### Calculated band gaps of crystals of space group R3m

Listed here are 17 crystals of space group R3m together with their band gaps, which were computed with LDA using the unnamed code. Unlike the other columns, the mean atomic mass is derived from the formula rather than calculated.

```
crystal,mean atomic mass (u),band gap (eV)
AlOs,109,0.00
HgCdSe2,118,0.00
PbS,120,0.13
BiFeO3,63,0.22
CsGeI3,117,0.38
Bi2Te2S,141,0.47
GeTe,100,0.48
InGaP2,62,0.68
MoS2,53,0.74
GaSe,74,0.78
MoSe2,85,0.79
ZrCl2,54,0.79
C3N4,13,1.04
AgNO3,34,1.22
InGaZnO4,45,1.32
BN,12,4.03
ScAlMgO4,23,4.48
```

There is a general tendency for the mean atomic mass to be lower in crystals whose band gap is larger. The tendency does not hold for every pair. Bi2Te2S has the larger band gap (0.47 eV against 0.00 eV for AlOs), yet its mean atomic mass of 141 u is higher than that of AlOs, at 109 u. A mean band gap of 2.10 eV is found for the 3 crystals that contain nitrogen, against 0.80 eV for all other entries.